In this round I calculated bulk modulus, Poisson's ratio, maximum zone-centre phonon frequency without LO shift and transverse speed of sound for 10 crystals of space group C2/m using LAMMPS with EAM, and I list the values here.

```
crystal   bulk modulus (GPa)  Poisson's ratio  max. phonon at Γ, no LO shift (cm⁻¹)  transverse speed of sound (km/s)
W6Mo                   302.5             0.28                                 254.6                              2.93
Ta2WMo2                245.3             0.31                                 241.3                              2.64
Co3Pd2                 186.4             0.36                                 244.2                              2.37
CoNi2Cu                167.4             0.30                                 312.7                              2.91
Co3NiCu2               161.5             0.32                                 308.0                              2.74
CuAgPd2                157.5             0.38                                 213.4                              1.94
Ni3Pd                  155.7             0.33                                 288.3                              2.48
CoCuAu2                154.3             0.38                                 208.5                              1.64
Cu6Ag                  141.3             0.37                                 228.8                              2.13
Co2Cu2Ag               129.8             0.39                                 232.3                              1.85
```

On the whole, a lower transverse speed of sound is mostly found in the crystals whose Poisson's ratio is higher. I note an exception in Co3NiCu2 compared with Ta2WMo2: its Poisson's ratio is higher (0.32 versus 0.31), while its transverse speed of sound is higher (2.74 km/s versus 2.64 km/s).

Among these results, CoCuAu2 has the lowest transverse speed of sound (1.64 km/s) and W6Mo the highest transverse speed of sound (2.93 km/s). The mean transverse speed of sound differs between the two groups, at 1.97 km/s for the 3 crystals that contain silver and 2.53 km/s for all others.